**Sheets that contain tin and their calculated energy above the bulk and electron affinity**

The table lists the energy above the bulk and electron affinity of 9 sheets that contain tin. All values were calculated with rev-vdW-DF2 in Quantum ESPRESSO.

| crystal | form | energy above the bulk (J/m²) | electron affinity (eV) |
|---|---|---|---|
| ZrSnF6 | single layer | 0.41 | 2.250 |
| SnTe | 3 layers | 0.27 | 4.350 |
| SnSe | 2 layers | 0.48 | 3.725 |
| ZrSn3S8 | 2 layers | 0.30 | 6.089 |
| GeSnPI | 2 layers | 0.29 | 4.386 |
| SnSO4 | 2 layers | 0.77 | 4.422 |
| CdSnP2S6 | 3 layers | 0.27 | 4.301 |
| ZrTi2Sn2Se10 | 2 layers | 0.32 | 5.676 |
| SnS | 5 layers | 0.51 | 3.708 |

ZrSn3S8 has the largest electron affinity in the table, at 6.089 eV. ZrSnF6 has the smallest, at 2.250 eV. Knowing the electron affinity of a crystal here says little about its energy above the bulk.